This table collects our PBEsol results for the degree of spin polarisation near the Fermi level, maximum atomic spin moment, mean nearest-neighbour distance and band gap of 8 crystals of space group P-3m1 that contain oxygen. We run all calculations in VASP.

| crystal | degree of spin polarisation (%) | max. spin moment of an atom (μB) | mean nearest-neighbour distance (Å) | band gap (eV) |
|---|---|---|---|---|
| ZnCu2SiO4 | 19 | 0.08 | 1.85 | 0.0 |
| ZnCu2PbO4 | 30 | 0.19 | 1.89 | 0.0 |
| LaSc2TiO6 | 90 | 0.86 | 2.08 | 0.0 |
| Eu3SO2 | 91 | 6.56 | 2.57 | 0.0 |
| Ce2O3 | 94 | 0.89 | 2.36 | 0.0 |
| Na2CuO2 | 97 | 0.51 | 2.19 | 0.0 |
| Dy2O3 | 100 | 4.83 | 2.26 | 0.0 |
| Sm2O3 | 100 | 5.02 | 2.32 | 0.0 |

- Of all entries, Eu3SO2 shows the largest mean nearest-neighbour distance (2.57 Å) and ZnCu2SiO4 the smallest mean nearest-neighbour distance (1.85 Å).
- The maximum atomic spin moment tends to rise with the mean nearest-neighbour distance: where the mean nearest-neighbour distance is larger, the maximum atomic spin moment is mostly larger too.
- The tendency does not hold for Ce2O3 and Dy2O3. Although Ce2O3 has the larger mean nearest-neighbour distance of the two, 2.36 Å against 2.26 Å, its maximum atomic spin moment of 0.89 μB is smaller than the 4.83 μB of Dy2O3.